Here you will find calculated values of the mean nearest-neighbour distance and density for 7 crystals of space group P-3m1. The calculations were done with PET-MAD-S 1.6+D3(BJ) in UPET.

```json
[
  {"crystal": "WTeS", "mean nearest-neighbour distance (Å)": 2.5198, "density (g/cm³)": 8.841},
  {"crystal": "MoTeSe", "mean nearest-neighbour distance (Å)": 2.5983, "density (g/cm³)": 7.265},
  {"crystal": "WMoSe2S2", "mean nearest-neighbour distance (Å)": 2.4486, "density (g/cm³)": 7.221},
  {"crystal": "Ca2PbF6", "mean nearest-neighbour distance (Å)": 2.3585, "density (g/cm³)": 5.053},
  {"crystal": "NiO2", "mean nearest-neighbour distance (Å)": 1.8568, "density (g/cm³)": 5.049},
  {"crystal": "Rb4TiPtF12", "mean nearest-neighbour distance (Å)": 2.1342, "density (g/cm³)": 4.769},
  {"crystal": "BSe", "mean nearest-neighbour distance (Å)": 1.8830, "density (g/cm³)": 4.751}
]
```

Of all crystals in the table, MoTeSe has the largest mean nearest-neighbour distance (2.5983 Å) and NiO2 the smallest (1.8568 Å). As a general tendency, the density is higher where the mean nearest-neighbour distance is larger. MoTeSe and WTeS go against this tendency. The mean nearest-neighbour distance of MoTeSe (2.5983 Å) is larger than that of WTeS (2.5198 Å), yet its density (7.265 g/cm³) is lower than the density of WTeS (8.841 g/cm³).